## Films with (110) faces: band gap, electron affinity and ionisation energy

The table lists band gap, electron affinity and ionisation energy for 7 films with (110) faces, all calculated with rev-vdW-DF2 in VASP. The geometries used here come from an earlier relaxation with r2SCAN.

| crystal | crystal structure | film | band gap (eV) | electron affinity (eV) | ionisation energy (eV) |
|---|---|---|---|---|---|
| InSb(110) | zinc blende | 6.9 Å | 0.231 | 4.5 | 4.7 |
| BP(110) | zinc blende | 11.2 Å | 0.274 | 5.5 | 5.7 |
| MgGeP2(110) | I-42d | 6.1 Å | 0.620 | 4.8 | 5.4 |
| InAgSe2(110) | I-42d | 6.4 Å | 1.309 | 4.5 | 5.8 |
| AgGaS2(110) | I-42d | 12.0 Å | 1.593 | 4.6 | 6.2 |
| Zn3SO2(110) | Cmc2_1 | 10.2 Å | 1.698 | 4.8 | 6.5 |
| ThCl4(110) | I4_1/amd | 17.9 Å | 3.620 | 4.7 | 8.3 |

On the whole, ionisation energy and band gap rise together. Where the ionisation energy is higher, the band gap is mostly larger too. Compared with MgGeP2(110), BP(110) has a higher ionisation energy, 5.7 eV against 5.4 eV, and nevertheless a smaller band gap, 0.274 eV against 0.620 eV.